The following table collects calculated values of the formation energy and volume per atom for 10 crystals that contain phosphorus. Each value was obtained with PBE, as implemented in VASP 6.6.1.

\begin{tabular}{lrrr}
\hline
crystal & structure & formation energy (eV/atom) & volume per atom (Å³) \\
\hline
In5PS4Cl2 & Amm2 & -0.47 & 30.1 \\
CoNiMo2P2 & P-62m & -0.61 & 12.3 \\
In5Sb2As2P & Cm & -0.17 & 31.5 \\
Dy2Fe3Ru9P7 & P-6 & -0.68 & 14.2 \\
InPt5P & P4/mmm & -0.44 & 16.1 \\
Al2GaInAsP3 & Amm2 & -0.44 & 22.8 \\
Ho3Cr3B7P & Pmm2 & -0.35 & 11.8 \\
Cs4SnPI3 & P-6m2 & -1.04 & 58.7 \\
Ga4Sb2AsP & P-4m2 & -0.22 & 26.0 \\
AlGaIn2Sn8P4 & P-6m2 & 0.06 & 24.8 \\
\hline
\end{tabular}

Knowing the formation energy of a crystal in this table says little about its volume per atom. The volume per atom ranges from 11.8 Å³ for Ho3Cr3B7P to 58.7 Å³ for Cs4SnPI3.